This table holds calculated values of volume per atom, density and band gap for 7 crystals of space group C2. The calculations used rVV10 and were run in VASP 6.6.1. Unlike the other columns, the mean atomic mass comes from the formula and not from the calculations.

```json
[
  {"crystal": "TiSi2O6", "volume per atom (Å³)": 14.202, "density (g/cm³)": 2.60, "band gap (eV)": 4.2, "mean atomic mass (u)": 22.23},
  {"crystal": "Si2CO6", "volume per atom (Å³)": 10.425, "density (g/cm³)": 2.91, "band gap (eV)": 5.9, "mean atomic mass (u)": 18.24},
  {"crystal": "Si2GeO6", "volume per atom (Å³)": 12.954, "density (g/cm³)": 3.20, "band gap (eV)": 4.2, "mean atomic mass (u)": 24.98},
  {"crystal": "CoPS3", "volume per atom (Å³)": 17.978, "density (g/cm³)": 3.44, "band gap (eV)": 0.0, "mean atomic mass (u)": 37.22},
  {"crystal": "Si2SnO6", "volume per atom (Å³)": 13.998, "density (g/cm³)": 3.57, "band gap (eV)": 2.9, "mean atomic mass (u)": 30.10},
  {"crystal": "AsSe2", "volume per atom (Å³)": 26.871, "density (g/cm³)": 4.80, "band gap (eV)": 0.7, "mean atomic mass (u)": 77.62},
  {"crystal": "BiTeS2", "volume per atom (Å³)": 30.624, "density (g/cm³)": 5.43, "band gap (eV)": 0.3, "mean atomic mass (u)": 100.17}
]
```

The mean atomic mass and the band gap tend to move in opposite directions. Where the mean atomic mass is higher, the band gap is mostly smaller. An exception appears between AsSe2 (mean atomic mass 77.62 u, band gap 0.7 eV) and CoPS3 (mean atomic mass 37.22 u, band gap 0.0 eV). The mean atomic mass is higher for AsSe2, but its band gap is larger. The 4 crystals that contain oxygen have a mean band gap of 4.3 eV, the others one of 0.3 eV. No crystal in the table exceeds the band gap of Si2CO6, and none falls below that of CoPS3.